Defect formation energy, maximum shift of a host atom and outward shift of the neighbours of point defects in crystals that contain germanium

We ran PBE calculations in GPAW for 7 point defects in crystals that contain germanium. The table shows the resulting defect formation energy, maximum shift of a host atom and outward shift of the neighbours.

| crystal | crystal structure | defect | defect formation energy (eV) | max. shift of a host atom (Å) | mean outward shift of neighbours (Å) |
|---|---|---|---|---|---|
| SiGe15 | P3m1 | Ge vacancy (site 10 of 15), cell of 47 atoms | 2.2 | 0.376 | −0.4 |
| Si5Ge3C2 | C2 | Si vacancy (site 2 of 3), cell of 29 atoms | 1.9 | 0.365 | −0.2 |
| Si3Ge4Sn | P3m1 | Si-on-Ge antisite (site 5 of 8), cell of 48 atoms | 0.0 | 0.050 | 0.0 |
| Si3Ge2 | R3m | Si-on-Ge antisite (next to 4 Ge), cell of 40 atoms | 0.1 | 0.049 | 0.0 |
| Si4Ge3C | Amm2 | C vacancy, cell of 31 atoms | 0.4 | 0.293 | 0.0 |
| Si3GePb3C5 | P3m1 | Pb vacancy (site 1 of 3), cell of 35 atoms | 4.1 | 0.158 | 0.0 |
| Ge5SnN8 | F-43m | Ge-on-N antisite (next to 3 Ge and 1 Sn), cell of 28 atoms | 6.4 | 0.605 | 0.2 |

Crystals with a higher defect formation energy tend to have a larger maximum shift of a host atom as well. The trend is not strict. For the Pb vacancy in Si3GePb3C5 the defect formation energy is 4.1 eV, for the Si vacancy in Si5Ge3C2 it is 1.9 eV. So the Pb vacancy in Si3GePb3C5 has the higher defect formation energy. But the maximum shift of a host atom of the Pb vacancy in Si3GePb3C5 (0.158 Å) is smaller than that of the Si vacancy in Si5Ge3C2 (0.365 Å). The defect formation energy spans from 0.0 eV for the Si-on-Ge antisite in Si3Ge4Sn to 6.4 eV for the Ge-on-N antisite in Ge5SnN8.

Each defect is neutral. Its energy counts atoms that are exchanged with the pure elements.